Quantum ESPRESSO calculations with PBEsol give the formation energy and minimum direct gap listed here for 13 crystals of space group R3m. Unlike the other columns, mean atomic mass needs no calculation beyond the formula.

| crystal | mean atomic mass (u) | formation energy (eV/atom) | minimum direct gap (eV) |
|---|---|---|---|
| Cd5Te3Se2 | 110 | -0.43 | 0.17 |
| MgZn3S4 | 44 | -0.96 | 2.18 |
| YInSeS | 79 | -1.35 | 1.71 |
| AlGa3P4 | 45 | -0.45 | 1.70 |
| NbCu3Te3Se | 93 | -0.28 | 1.38 |
| Al3B2As3P2 | 39 | -0.13 | 0.44 |
| AlGa4As2P3 | 55 | -0.39 | 1.21 |
| Al4GaAs2P3 | 42 | -0.49 | 1.61 |
| CaAlInO4 | 35 | -2.45 | 2.46 |
| Zr2AuIrSn2 | 135 | -0.77 | 1.41 |
| AlGa3Sb4 | 90 | -0.12 | 0.16 |
| Al3B2As2P3 | 35 | -0.19 | 0.49 |
| AlGa4N5 | 38 | -0.78 | 2.03 |

Where the formation energy is higher, the minimum direct gap is usually smaller. The trend fails for AlGa3P4 against Zr2AuIrSn2. Formation energy: -0.45 eV/atom and -0.77 eV/atom. Minimum direct gap: 1.70 eV and 1.41 eV. So AlGa3P4 has the higher formation energy, yet its minimum direct gap is larger. NbCu3Te3Se is also an exception. Its formation energy is higher than that of Cd5Te3Se2 (-0.28 eV/atom against -0.43 eV/atom), yet its minimum direct gap is larger (1.38 eV against 0.17 eV).